In the table below are the electron affinity, ionisation energy and band gap of 10 single layers. These values were not taken from elsewhere but calculated by us with PBE in VASP. The structures used here were relaxed beforehand with PBEsol.

| crystal | electron affinity (eV) | ionisation energy (eV) | band gap (eV) |
|---|---|---|---|
| CrSnTe3 | 4.585 | 4.749 | 0.2 |
| MoSe2 | 3.708 | 5.291 | 1.6 |
| IrBr3 | 3.817 | 5.654 | 1.8 |
| AlHO2 | 1.447 | 5.718 | 4.3 |
| W2MoS6 | 3.879 | 5.739 | 1.9 |
| GaSe | 3.721 | 5.832 | 2.1 |
| AgBiCl4 | 4.512 | 6.203 | 1.7 |
| GeSnS4 | 5.444 | 6.466 | 1.0 |
| AlBr3 | 2.901 | 7.006 | 4.1 |
| ZnSeO4 | 6.204 | 7.940 | 1.7 |

Looking across the table, the electron affinity and the band gap mostly move in opposite directions, so that a larger electron affinity usually comes with a smaller band gap. The comparison between W2MoS6 and MoSe2 runs the other way. Although the electron affinity of W2MoS6 is larger, at 3.879 eV against 3.708 eV, its band gap is larger, at 1.9 eV against 1.6 eV. The band gap ranges from 0.2 eV for CrSnTe3 up to 4.3 eV for AlHO2.